# Maximum shift of a host atom, outward shift of the neighbours and defect formation energy of point defects in crystals that contain germanium

Each row gives one of 16 point defects in crystals that contain germanium. The columns hold the maximum shift of a host atom, outward shift of the neighbours and defect formation energy, as calculated with MACE-MPA-0 in MACE 0.3.16.

| crystal | crystal structure | defect | max. shift of a host atom (Å) | mean outward shift of neighbours (Å) | defect formation energy (eV) |
|---|---|---|---|---|---|
| Zn2GeSnO6 | R3 | Sn-on-Ge antisite, cell of 40 atoms | 0.13 | 0.12 | 0.07 |
| Ca2Pd3Ge | R-3m | Pd-on-Ge antisite, cell of 24 atoms | 0.13 | 0.09 | 0.30 |
| SiGe2SnO8 | Imm2 | Ge vacancy (site 2 of 2), cell of 35 atoms | 0.22 | 0.09 | 10.49 |
| SrGeO3 | cubic perovskite | Ge-on-Sr antisite, cell of 40 atoms | 0.21 | 0.01 | 5.32 |
| GaFe3Ge2 | P6/mmm | Ge vacancy, cell of 35 atoms | 0.10 | 0.00 | 2.37 |
| Ge2SnN4 | Imma | N vacancy (next to 3 Ge and 1 Sn), cell of 27 atoms | 0.23 | −0.01 | 1.32 |
| Hf3GeO8 | P-4m2 | Hf vacancy (site 2 of 2), cell of 23 atoms | 1.17 | −0.03 | 16.22 |
| WMoSi2Ge2 | Amm2 | Mo vacancy, cell of 35 atoms | 0.16 | −0.03 | 2.33 |
| Zn2SiGeN4 | Pc | Si-on-Ge antisite, cell of 32 atoms | 0.11 | −0.10 | −2.28 |
| Si4GeC | Imm2 | C vacancy, cell of 29 atoms | 0.24 | −0.11 | 0.45 |
| Ge3Sn3N8 | P-6 | N vacancy (next to 2 Ge and 1 Sn), cell of 27 atoms | 0.38 | −0.12 | 1.17 |
| Si2GeSn | P-6m2 | Si vacancy (next to 4 Si), cell of 31 atoms | 0.28 | −0.16 | 2.73 |
| SiGe | wurtzite | Ge vacancy, cell of 35 atoms | 0.22 | −0.22 | 2.79 |
| SiGe2Sn | P3m1 | Ge vacancy (next to 3 Ge and 1 Sn), cell of 31 atoms | 0.49 | −0.22 | 1.77 |
| Si3Ge | R-3m | Si vacancy (next to 4 Si), cell of 31 atoms | 0.41 | −0.24 | 2.66 |
| Si3Ge5 | P3m1 | Ge vacancy (site 2 of 5), cell of 31 atoms | 0.45 | −0.25 | 2.52 |

A larger maximum shift of a host atom usually goes with a smaller outward shift of the neighbours here. This is a tendency, not a strict rule. The Hf vacancy in Hf3GeO8 and the Ge vacancy in SiGe do not fit the tendency. The maximum shift of a host atom is 1.17 Å for the Hf vacancy in Hf3GeO8 and 0.22 Å for the Ge vacancy in SiGe. The outward shift of the neighbours is −0.03 Å for the Hf vacancy in Hf3GeO8 and −0.22 Å for the Ge vacancy in SiGe, so the outward shift of the neighbours of the Hf vacancy in Hf3GeO8 is larger. The mean outward shift of the neighbours is 0.05 Å for the 4 crystals that contain oxygen. It is −0.11 Å for the remaining ones. The defects are neutral. Their energies are for atoms exchanged with the pure elements.